For 11 films with (110) faces I ran PW91 calculations in GPAW to get the density of states near the Fermi level and work function. The values are in the table. I used structures relaxed beforehand with PBEsol.

```
crystal       crystal structure                     film  DOS within 0.2 eV of the Fermi level (states/eV per atom)  work function (eV)
In3Ag2(110)                   –  13 Å, Ag at the surface                                                       0.37                4.16
ZrC(110)              rock salt                    8.3 Å                                                       0.46                3.50
LiAg(110)                     –  11 Å, Li at the surface                                                       0.31                3.51
TaVC2(110)               P4/mmm                    4.3 Å                                                       0.49                3.64
ZnCu2Hg(110)               Pmmm                    6.4 Å                                                       0.26                4.64
Li2MgTl(110)            Heusler                    4.7 Å                                                       0.47                3.28
AlNi(110)                     –   8 Å, Al at the surface                                                       0.52                4.74
Al3Ag2(110)                   –   7 Å, Ag at the surface                                                       0.34                4.42
AlNi2Pt(110)                  –   8 Å, Pt at the surface                                                       0.78                5.14
Ti(110)                     fcc                    5.7 Å                                                       1.79                3.38
Al2CoCu(110)             P4/mmm                    6.0 Å                                                       0.56                4.66
```

The density of states near the Fermi level of Ti(110), 1.79 states/eV per atom, is the highest density of states near the Fermi level here, while that of ZnCu2Hg(110), 0.26 states/eV per atom, is the lowest density of states near the Fermi level. The work function does not follow the density of states near the Fermi level in any obvious way here.